Computed band gaps of crystals that contain magnesium

The band gaps shown in the table for 8 crystals that contain magnesium are not measured but computed, using r2SCAN as implemented in VASP 6.6.1. The structures used here were not relaxed with the same method but had been relaxed beforehand with rVV10. Unlike the other columns, the mean atomic mass is not computed from the calculations. It is fixed by the formula alone.

<table>
<tr><th>crystal</th><th>structure</th><th>mean atomic mass (u)</th><th>band gap (eV)</th></tr>
<tr><td>MgCl2</td><td>CdI2 type</td><td>31.7</td><td>6.178</td></tr>
<tr><td>MgGe3O4</td><td>Amm2</td><td>38.3</td><td>1.630</td></tr>
<tr><td>MgGe2SnO4</td><td>Amm2</td><td>44.0</td><td>1.565</td></tr>
<tr><td>MgSn3O4</td><td>Amm2</td><td>55.6</td><td>1.361</td></tr>
<tr><td>MgCdS2</td><td>P-6m2</td><td>50.2</td><td>1.354</td></tr>
<tr><td>MgGeSn2O4</td><td>Pm</td><td>49.8</td><td>1.348</td></tr>
<tr><td>MgCd3Sn2Se6</td><td>P4mm</td><td>89.4</td><td>0.000</td></tr>
<tr><td>MgCd3Sn2S6</td><td>P4mm</td><td>65.9</td><td>0.000</td></tr>
</table>

A general trend links the two properties, in that a larger band gap usually comes with a lower mean atomic mass. A counterexample is provided by MgSn3O4, whose band gap of 1.361 eV is larger than the 1.348 eV of MgGeSn2O4, while its mean atomic mass (55.6 u) is nevertheless higher than the 49.8 u of MgGeSn2O4.